The table below lists the bulk modulus, Debye temperature and formation energy of 13 crystals that contain silver. All values were calculated with SevenNet-0 in SevenNet.

| crystal | structure | bulk modulus (GPa) | elastic Debye temperature (K) | formation energy (eV/atom) |
|---|---|---|---|---|
| Ag4GeCS6 | Cm | 11.0 | 109.67 | -0.02 |
| CuAg2SeC3S2N3 | Cm | 22.0 | 132.50 | 0.18 |
| NiAg4PdSn2 | Pm | 94.6 | 140.90 | -0.08 |
| Ag2CS3 | Cmc2_1 | 23.0 | 158.07 | 0.12 |
| NaAgS | Pnma | 22.3 | 192.30 | -0.54 |
| NaAgF3 | cubic perovskite | 53.8 | 199.23 | -1.66 |
| TaAgPt3 | Cm | 210.3 | 206.54 | -0.43 |
| Ag3W | Cu3Au type | 116.7 | 215.03 | 0.72 |
| TaAg2Pt2 | Cm | 189.8 | 223.35 | -0.24 |
| Cu2AgPt | P2/m | 148.3 | 256.83 | -0.01 |
| LaGa2Ag3O6 | C2/m | 111.7 | 307.86 | -1.50 |
| YTi2AgO6 | Pmn2_1 | 140.3 | 439.19 | -2.73 |
| LiTa2AgO6 | Cmmm | 153.6 | 464.07 | -2.33 |

There is a general tendency for the Debye temperature to be higher where the bulk modulus is higher. The trend does not hold for TaAgPt3 and LaGa2Ag3O6. Although the bulk modulus of TaAgPt3 is higher (210.3 GPa compared with 111.7 GPa), its Debye temperature of 206.54 K is lower than the 307.86 K of LaGa2Ag3O6. Among these crystals, the Debye temperature is highest for LiTa2AgO6 and lowest for Ag4GeCS6, with values of 464.07 K and 109.67 K respectively.

Whether all of these crystals can be made is a question that calculations of this kind do not answer. Some of them exist only on paper.